# Ionisation energy and minimum direct gap across films that contain strontium, calculated values

This memo covers 13 films that contain strontium. For each one the table gives the ionisation energy and minimum direct gap, calculated with HSE06 in the unnamed code.

```
crystal,crystal structure,film,ionisation energy (eV),minimum direct gap (eV)
SrB2C2(100),I4/mcm,10.8 Å,4.81,2.16
SrTa2O6(11-20),P-31m,7.9 Å,8.54,5.91
Sr2ScBiO6(11-20),R-3,8.7 Å,6.84,2.76
SrW2O6(010),C2/m,8.8 Å,6.65,3.01
SrMg2As2(10-11),P-3m1,16.9 Å,4.14,2.18
SrN6(010),Fddd,8.6 Å,6.27,4.90
SrGeF6(110),Fm-3m,14.9 Å,9.51,6.99
Sr2ZnBiP(010),P2_1/m,6.7 Å,4.06,1.16
Sr2NF(001),Fd-3m,5.3 Å,2.74,1.36
SrAlGaSe4(101),P4/nbm,4.8 Å,6.22,3.52
SrS3(010),Aea2,4.0 Å,5.24,2.58
SrAlGaS4(100),P4/nbm,11.0 Å,7.12,4.00
Sr5TeSe4(001),I4/m,9.4 Å,5.01,3.07
```

The minimum direct gap ranges from 1.16 eV for Sr2ZnBiP(010) to 6.99 eV for SrGeF6(110). Sorting the table by minimum direct gap puts most crystals in a similar order by ionisation energy, so a larger minimum direct gap usually means a higher ionisation energy. An example against the trend: SrAlGaSe4(101) has a larger minimum direct gap than Sr2ScBiO6(11-20), 3.52 eV compared with 2.76 eV, and still a lower ionisation energy, 6.22 eV compared with 6.84 eV.